# Density and volume per atom of crystals that contain beryllium: calculated values

For 15 crystals that contain beryllium, the density and volume per atom were computed with PBE in VASP 6.6.1, and the results appear in the table. The average atomic mass came from the formula alone, not from the calculations.

| crystal | structure | density (g/cm³) | mean atomic mass (u) | volume per atom (Å³) |
|---|---|---|---|---|
| BeS2 | I4/mmm | 2.5 | 24.38 | 16.21 |
| Hf2BeCl | P-6m2 | 9.5 | 100.36 | 17.55 |
| Be3H2 | P321 | 1.0 | 5.81 | 10.01 |
| BeSn | rock salt | 5.8 | 63.86 | 18.17 |
| Be3F2 | P6/mmm | 1.3 | 13.01 | 16.37 |
| Sr2Be2Te3 | P-6m2 | 3.8 | 82.29 | 36.02 |
| La2BeSe4 | R3m | 3.2 | 86.10 | 45.07 |
| BeS2 | P-42_1m | 2.0 | 24.38 | 20.32 |
| Be2Pt | I4/mcm | 8.9 | 71.03 | 13.20 |
| BeS | P4_2/ncm | 2.0 | 20.54 | 17.02 |
| Be2Se | CdI2 type | 3.8 | 32.33 | 13.97 |
| Be3S2 | Imm2 | 1.9 | 18.23 | 16.07 |
| Be2Cl3 | P-3m1 | 2.4 | 24.87 | 17.28 |
| Ba2Be | P4/nmm | 3.9 | 94.56 | 40.30 |
| CsBe3S3 | Pm-3n | 3.5 | 36.59 | 17.21 |

At one end of the range was Hf2BeCl, with a density of 9.5 g/cm³. At the other was Be3H2, with 1.0 g/cm³. Crystals with a higher mean atomic mass mostly had a higher density as well.

A counterexample came from La2BeSe4 and BeSn: with 86.10 u the mean atomic mass of La2BeSe4 was higher than the 63.86 u of BeSn, but its density of 3.2 g/cm³ was lower than 5.8 g/cm³. What made La2BeSe4 less dense than BeSn was the space its atoms took up, 45.07 Å³ each compared with 18.17 Å³. Density is the mean atomic mass divided by the volume per atom, and the larger volume of La2BeSe4 outweighed the greater mass of its atoms. The expected order also failed to hold for Ba2Be and Be2Pt. It was Ba2Be that had the higher mean atomic mass, 94.56 u against 71.03 u, but the density of Ba2Be was lower, 3.9 g/cm³ against 8.9 g/cm³ for Be2Pt. Ba2Be was less dense than Be2Pt even though its atoms were heavier. The reason was space: each atom took up 40.30 Å³, against 13.20 Å³ in Be2Pt. Since density is the mean atomic mass divided by the volume per atom, the extra room more than offset the extra mass.